This table gives calculated values of density and volume per atom for 12 crystals of space group Pmm2. The calculations were done with LDA in CP2K. The mean atomic mass in the table is not a result of the calculations. It follows directly from the chemical formula. LDA usually gives volumes slightly smaller than measured ones, and so densities that are slightly too high.

```json
[
  {"crystal": "Cd2Hg2Te2SeS", "density (g/cm³)": 6.912, "volume per atom (Å³)": 29.798, "mean atomic mass (u)": 124.0},
  {"crystal": "ZnHgTeSe", "density (g/cm³)": 7.114, "volume per atom (Å³)": 27.575, "mean atomic mass (u)": 118.1},
  {"crystal": "AlGaIn2Bi2As2", "density (g/cm³)": 6.409, "volume per atom (Å³)": 28.958, "mean atomic mass (u)": 111.8},
  {"crystal": "GaInSbAs", "density (g/cm³)": 5.709, "volume per atom (Å³)": 27.721, "mean atomic mass (u)": 95.3},
  {"crystal": "GaInSbP", "density (g/cm³)": 5.338, "volume per atom (Å³)": 26.230, "mean atomic mass (u)": 84.3},
  {"crystal": "GaInSbN", "density (g/cm³)": 6.538, "volume per atom (Å³)": 20.337, "mean atomic mass (u)": 80.1},
  {"crystal": "AlGaIn2As2P2", "density (g/cm³)": 4.756, "volume per atom (Å³)": 23.488, "mean atomic mass (u)": 67.3},
  {"crystal": "Cr4S3Br4O", "density (g/cm³)": 4.428, "volume per atom (Å³)": 19.993, "mean atomic mass (u)": 53.3},
  {"crystal": "AlGaIn2N4", "density (g/cm³)": 6.262, "volume per atom (Å³)": 12.674, "mean atomic mass (u)": 47.8},
  {"crystal": "Na3Sb", "density (g/cm³)": 2.955, "volume per atom (Å³)": 26.795, "mean atomic mass (u)": 47.7},
  {"crystal": "Al4SbAsP2", "density (g/cm³)": 3.387, "volume per atom (Å³)": 22.462, "mean atomic mass (u)": 45.8},
  {"crystal": "BC2N", "density (g/cm³)": 3.546, "volume per atom (Å³)": 5.718, "mean atomic mass (u)": 12.2}
]
```

Of the crystals in the table, Cd2Hg2Te2SeS has the largest volume per atom, at 29.798 Å³, and BC2N has the smallest, at 5.718 Å³. In most cases, a crystal whose mean atomic mass is higher also has a larger volume per atom. Compared with Na3Sb, GaInSbN has the higher mean atomic mass (80.1 u against 47.7 u), yet its volume per atom of 20.337 Å³ is smaller than the 26.795 Å³ of Na3Sb. The series GaInSbN 20.337 Å³, GaInSbP 26.230 Å³, GaInSbAs 27.721 Å³ changes just one element, going down a group of the periodic table. At each step, the volume per atom increases.